Table of Fermi velocity and density of states near the Fermi level for crystals with the fcc structure

The table lists the Fermi velocity and density of states near the Fermi level of 9 crystals with the fcc structure, all calculated with AM05 in Elk 10.4.9. Structural relaxation preceded these calculations and was done with PBEsol.

| crystal | mean Fermi velocity (×10⁵ m/s) | DOS within 0.2 eV of the Fermi level (states/eV per atom) |
|---|---|---|
| Cu | 10.86 | 0.3 |
| Mg | 11.37 | 0.5 |
| Ru | 6.95 | 1.0 |
| Ti | 3.61 | 1.6 |
| Fe | 3.76 | 1.6 |
| Rh | 6.22 | 1.3 |
| Co | 3.78 | 1.1 |
| Pb | 14.31 | 0.5 |
| In | 14.65 | 0.5 |

Of the crystals in the table, In has the highest Fermi velocity, at 14.65 ×10⁵ m/s, and Ti the lowest, at 3.61 ×10⁵ m/s. Sorting the table by Fermi velocity shows the density of states near the Fermi level decreasing for the most part. An exception is Pb: its Fermi velocity is higher than that of Cu (14.31 ×10⁵ m/s against 10.86 ×10⁵ m/s), yet its density of states near the Fermi level is higher (0.5 states/eV per atom against 0.3 states/eV per atom).